# Crystals that contain palladium: density, maximum zone-centre phonon frequency without LO shift and mean nearest-neighbour distance

Here are 7 crystals that contain palladium. Their density, maximum zone-centre phonon frequency without LO shift and mean nearest-neighbour distance were calculated with AM05 in SIESTA. Mean atomic mass comes straight from the formula, not from the calculations.

| crystal | structure | density (g/cm³) | max. phonon at Γ, no LO shift (cm⁻¹) | mean nearest-neighbour distance (Å) | mean atomic mass (u) |
|---|---|---|---|---|---|
| InPd5 | P-62m | 11.71 | 213.0 | 2.762 | 107.82 |
| MgPd | CsCl type | 6.91 | 250.4 | 2.733 | 65.36 |
| LiGa2Pd | Heusler | 7.39 | 391.7 | 2.642 | 63.20 |
| FePd | CsCl type | 10.01 | 185.5 | 2.595 | 81.13 |
| LaPd2P2 | I4/mmm | 8.00 | 403.2 | 2.528 | 82.74 |
| Pd3Si2 | P-6m2 | 8.21 | 404.5 | 2.488 | 75.09 |
| CaPd2P2 | I4/mmm | 6.40 | 466.2 | 2.471 | 62.97 |

- CaPd2P2 has the highest maximum zone-centre phonon frequency without LO shift (466.2 cm⁻¹), FePd the lowest (185.5 cm⁻¹).
- A larger mean nearest-neighbour distance usually goes with a lower maximum zone-centre phonon frequency without LO shift.
- One exception is MgPd. Its mean nearest-neighbour distance is larger than that of FePd (2.733 Å vs 2.595 Å), but its maximum zone-centre phonon frequency without LO shift is higher (250.4 cm⁻¹ vs 185.5 cm⁻¹).